# Crystals that contain phosphorus, calculated densities of states near the Fermi level

Using VASP with LDA, we computed the densities of states near the Fermi level of 12 crystals that contain phosphorus. The table gives the values. Before these calculations, all structures had already been relaxed with PBEsol. The mean atomic mass needed no calculation beyond the formula.

```json
[
  {"crystal": "InB2PN2 (Imm2)", "DOS within 0.2 eV of the Fermi level (states/eV per atom)": 0.08, "mean atomic mass (u)": 32.57},
  {"crystal": "AlBP2 (C2/m)", "DOS within 0.2 eV of the Fermi level (states/eV per atom)": 0.08, "mean atomic mass (u)": 24.93},
  {"crystal": "TlSbPBr (R3m)", "DOS within 0.2 eV of the Fermi level (states/eV per atom)": 0.14, "mean atomic mass (u)": 109.25},
  {"crystal": "TaP (WC type)", "DOS within 0.2 eV of the Fermi level (states/eV per atom)": 0.15, "mean atomic mass (u)": 105.96},
  {"crystal": "WP2 (Cmc2_1)", "DOS within 0.2 eV of the Fermi level (states/eV per atom)": 0.18, "mean atomic mass (u)": 81.93},
  {"crystal": "Al2PN (R-3m)", "DOS within 0.2 eV of the Fermi level (states/eV per atom)": 0.20, "mean atomic mass (u)": 24.74},
  {"crystal": "HfPtSiP (P4/nmm)", "DOS within 0.2 eV of the Fermi level (states/eV per atom)": 0.42, "mean atomic mass (u)": 108.16},
  {"crystal": "CaFe2AsP (I4mm)", "DOS within 0.2 eV of the Fermi level (states/eV per atom)": 0.46, "mean atomic mass (u)": 51.53},
  {"crystal": "Co2PBr (P-6m2)", "DOS within 0.2 eV of the Fermi level (states/eV per atom)": 0.53, "mean atomic mass (u)": 57.19},
  {"crystal": "VP (NiAs type)", "DOS within 0.2 eV of the Fermi level (states/eV per atom)": 0.62, "mean atomic mass (u)": 40.96},
  {"crystal": "YAlPt2P (P4/nmm)", "DOS within 0.2 eV of the Fermi level (states/eV per atom)": 0.66, "mean atomic mass (u)": 107.40},
  {"crystal": "RbZr2PCl6 (P4/mmm)", "DOS within 0.2 eV of the Fermi level (states/eV per atom)": 1.22, "mean atomic mass (u)": 51.16}
]
```

The mean atomic mass did not follow the density of states near the Fermi level in any clear way here.

Calculations of this kind do not show whether all of these crystals can be made, and some of them exist only on paper.